### Computed mean nearest-neighbour distance and elastic constant C11 for a set of crystals of the CsCl type

Calculations with PBE in VASP yielded the mean nearest-neighbour distance and elastic constant C11 of 8 crystals of the CsCl type, which are listed below.

```
crystal  mean nearest-neighbour distance (Å)  C11 (GPa)
HfCo                                    2.74     235.42
BaZn                                    3.55      40.01
TlI                                     3.71      31.31
SrCd                                    3.53      36.43
MnAu                                    2.77     132.27
FePt                                    2.65     114.22
NiSn                                    2.78     127.85
NaBr                                    3.23      62.81
```

The largest mean nearest-neighbour distance in the table is that of TlI, at 3.71 Å, whereas FePt, at 2.65 Å, has the smallest. In general, a larger mean nearest-neighbour distance is accompanied by a lower elastic constant C11. One departure from the trend involves MnAu and FePt: MnAu has the larger mean nearest-neighbour distance of the two (2.77 Å versus 2.65 Å) but the higher elastic constant C11 (132.27 GPa versus 114.22 GPa).